For 6 crystals of space group P4/mmm I calculated the density, degree of spin polarisation near the Fermi level and volume per atom with r2SCAN, using VASP. The results are in the table below. Mean atomic masses are not from the calculations but from the formulas.

| crystal | mean atomic mass (u) | density (g/cm³) | degree of spin polarisation (%) | volume per atom (Å³) |
|---|---|---|---|---|
| AgRu | 104 | 11.28 | 8 | 15.374 |
| MnFe2CoPt2 | 103 | 12.65 | 37 | 13.470 |
| Mn4In5Ni | 85 | 7.91 | 43 | 17.888 |
| CoPd | 83 | 10.44 | 67 | 13.154 |
| Ba2NbRuO6 | 56 | 7.00 | 73 | 13.397 |
| Ca2ZrRuO6 | 37 | 4.75 | 90 | 12.891 |

Sorting by mean atomic mass puts the crystals roughly, but not exactly, in order of rising density. One case against the trend: for AgRu the mean atomic mass is 104 u and the density is 11.28 g/cm³, for MnFe2CoPt2 the mean atomic mass is 103 u and the density is 12.65 g/cm³. The higher mean atomic mass here comes with the lower density.

Volume per atom: 15.374 Å³ for AgRu, 13.470 Å³ for MnFe2CoPt2. This is why AgRu ends up less dense despite its heavier atoms. Density is mass per atom divided by volume per atom, and the volume ratio wins. The 3 crystals that contain ruthenium have a mean density of 7.68 g/cm³. The others average 10.33 g/cm³.